**Log entry: surface energy and mean nearest-neighbour distance of films that contain aluminium**

For 11 films that contain aluminium we now have surface energy and mean nearest-neighbour distance, calculated at the SevenNet-l3i5 level in SevenNet. They are all in the table.

```
crystal	crystal structure	film	surface energy (J/m²)	mean nearest-neighbour distance (Å)
AlGaAsN(11-20)	P3m1	7.1 Å	0.136	2.00
AlSb(100)	I-4m2	5.5 Å	0.231	2.82
AlGa2In2As5(11-20)	R3m	8.4 Å	0.469	2.51
AlInSbP(11-20)	R3m	6.5 Å	0.549	2.49
ScAl2N3(0001)	P-3m1	12.7 Å	0.561	2.00
AlGa2As2P(010)	Cm	5.9 Å	0.703	2.39
MgAl2(11-20)	P-3m1	4.4 Å	0.729	2.82
Al3CoNiPt(010)	Amm2	4.1 Å	1.321	2.44
Al2CuIr(110)	Cmme	4.3 Å	1.370	2.49
AlFe(110)	CsCl type	10.2 Å	1.553	2.46
AlN(110)	zinc blende	7.8 Å	2.244	1.85
```

Knowing the surface energy here doesn't tell you much about the mean nearest-neighbour distance.